Listed here are 14 films that contain oxygen together with their electron affinity, minimum direct gap and mean nearest-neighbour distance, each obtained from a PBEsol calculation in the unnamed code.

| crystal | crystal structure | film | electron affinity (eV) | minimum direct gap (eV) | mean nearest-neighbour distance (Å) |
|---|---|---|---|---|---|
| SrBiIO2(100) | Cmcm | 5.9 Å | 3.73 | 2.629 | 2.43 |
| Sr2ZnCu2S2O2(100) | I4/mmm | 4.0 Å | 1.92 | 0.199 | 2.19 |
| ZrO2(010) | Pca2_1 | 15.2 Å | 3.67 | 3.473 | 2.06 |
| LaSbO4(010) | Pbcn | 6.5 Å | 2.69 | 2.769 | 2.01 |
| KNa2AsO4(100) | I-42m | 11.5 Å | 2.97 | 3.282 | 1.97 |
| NaAlO2(11-20) | R-3m | 8.6 Å | 1.93 | 3.095 | 1.96 |
| ZnCdO2(11-20) | P3m1 | 5.1 Å | 4.69 | 1.135 | 1.95 |
| MgZn3O4(11-20) | R3m | 4.8 Å | 3.88 | 1.804 | 1.88 |
| Cu2O(311) | Pn-3m | 6.4 Å | 4.23 | 0.629 | 1.87 |
| AlBiO3(11-20) | R3c | 5.4 Å | 2.11 | 2.522 | 1.87 |
| TiO2(11-20) | P6_222 | 9.5 Å | 4.22 | 3.033 | 1.82 |
| NbVO5(010) | Cm | 7.4 Å | 5.04 | 1.992 | 1.73 |
| GeO2(001) | P4_12_12 | 10.8 Å | 5.93 | 2.143 | 1.73 |
| HgSO4(100) | Pmn2_1 | 16.4 Å | 6.10 | 1.918 | 1.61 |

At 6.10 eV, the electron affinity of HgSO4(100) is the largest listed here. The smallest value, 1.92 eV, is that of Sr2ZnCu2S2O2(100). As a rule, though with some exceptions, the crystals with the larger electron affinities have the smaller mean nearest-neighbour distances. Not every pair follows the pattern. For SrBiIO2(100) and NaAlO2(11-20), the electron affinities are 3.73 eV and 1.93 eV, so SrBiIO2(100) has the larger electron affinity, yet the mean nearest-neighbour distances are 2.43 Å and 1.96 Å, and the mean nearest-neighbour distance of SrBiIO2(100) is the larger one.